The Debye temperature, c-axis Drude plasma energy, Poisson's ratio and product of resistivity and mean free path tabulated here were calculated for 9 crystals of space group P4/mmm. The calculations used PBEsol and were run in the unnamed code.

| crystal | elastic Debye temperature (K) | c-axis Drude plasma energy (eV) | Poisson's ratio | resistivity × mean free path (×10⁻¹⁶ Ω m²) |
|---|---|---|---|---|
| Ti3Zn2W | 363 | 2.4 | 0.3124 | 12.38 |
| NbRu3Si2 | 461 | 3.1 | 0.3342 | 9.21 |
| ZrTiC2 | 793 | 3.4 | 0.2107 | 26.05 |
| La2CdCu | 174 | 4.2 | 0.3557 | 12.18 |
| NbAu3 | 222 | 4.7 | 0.3795 | 8.76 |
| TaCo2Rh | 486 | 4.8 | 0.2659 | 9.76 |
| NbGaCo2 | 448 | 5.2 | 0.3158 | 8.16 |
| NbAlCo2 | 510 | 5.4 | 0.2940 | 8.12 |
| TaAlPt2 | 275 | 5.5 | 0.3676 | 8.90 |

In terms of Poisson's ratio, NbAu3 (0.3795) and ZrTiC2 (0.2107) mark the two ends of the range. As a rule, though not without exceptions, the crystals with a higher Debye temperature are those with a lower Poisson's ratio. One departure from the trend involves NbRu3Si2 and Ti3Zn2W. The Debye temperature is 461 K for NbRu3Si2 and 363 K for Ti3Zn2W, whereas the Poisson's ratio is 0.3342 and 0.3124 respectively, so the Poisson's ratio of NbRu3Si2 is higher despite its higher Debye temperature.